Crystals of space group R-3m: Debye temperature and mean nearest-neighbour distance

The table below lists the Debye temperature and mean nearest-neighbour distance of 9 crystals of space group R-3m, all calculated with PBE in VASP.

```
crystal  elastic Debye temperature (K)  mean nearest-neighbour distance (Å)
CsRbBr2                         119.77                               3.5729
InBiN2                          351.24                               2.4338
MgS2                            351.28                               2.2694
CsRbCl2                         146.58                               3.4133
AlAg                            234.71                               2.8105
LiPO2                           664.28                               2.1291
CsRbF2                          186.74                               2.9372
RbNbN2                          504.62                               2.3328
TlSbTe2                         163.96                               3.1952
```

There is a tendency here: the higher the Debye temperature, the smaller the mean nearest-neighbour distance. It does not hold for every pair. Not every pair follows this. The mean nearest-neighbour distance of RbNbN2 (2.3328 Å) is larger than that of MgS2 (2.2694 Å), even though RbNbN2 has a higher Debye temperature, 504.62 K against 351.28 K. The highest Debye temperature in this table is that of LiPO2, 664.28 K, while the lowest is that of CsRbBr2, 119.77 K. The series CsRbF2 186.74 K, CsRbCl2 146.58 K, CsRbBr2 119.77 K changes just one element, going down a group of the periodic table. At each step, the Debye temperature decreases. If we pick out the 3 crystals that contain caesium, their average Debye temperature is 151.03 K. For the others, it is 378.35 K.